Listed below are 11 crystals of space group P4/mmm that contain copper with their Young's modulus, density and elastic constant C13, as calculated with PET-OMat-S in UPET 0.3.1.

\begin{tabular}{lrrr}
\hline
crystal & Young's modulus (GPa) & density (g/cm³) & C13 (GPa) \\
\hline
NaCuCl2 & 37.8 & 3.4 & 27.82 \\
CsCu4As3 & 45.2 & 6.0 & 28.18 \\
Al3Cu2Ag & 68.5 & 6.0 & 86.12 \\
CuGeTeSe & 71.8 & 6.6 & 27.91 \\
In4NiCu & 73.3 & 7.7 & 40.54 \\
Al3NiCu2 & 112.4 & 5.8 & 122.98 \\
Fe6CuPt & 118.8 & 10.0 & 129.38 \\
Hf2AlCu & 119.6 & 10.5 & 96.96 \\
Al3Ni4Cu & 120.1 & 6.7 & 161.44 \\
SrCuO2 & 161.1 & 5.6 & 38.78 \\
AlCu2Mo & 190.8 & 7.8 & 144.11 \\
\hline
\end{tabular}

Of the crystals listed, AlCu2Mo had the highest Young's modulus, 190.8 GPa, and NaCuCl2 had the lowest Young's modulus, 37.8 GPa. Crystals with a higher elastic constant C13 tended to have a higher Young's modulus as well. The tendency did not hold for Al3NiCu2 and SrCuO2. With a higher elastic constant C13 (122.98 GPa against 38.78 GPa), Al3NiCu2 nevertheless had the lower Young's modulus of the two (112.4 GPa against 161.1 GPa).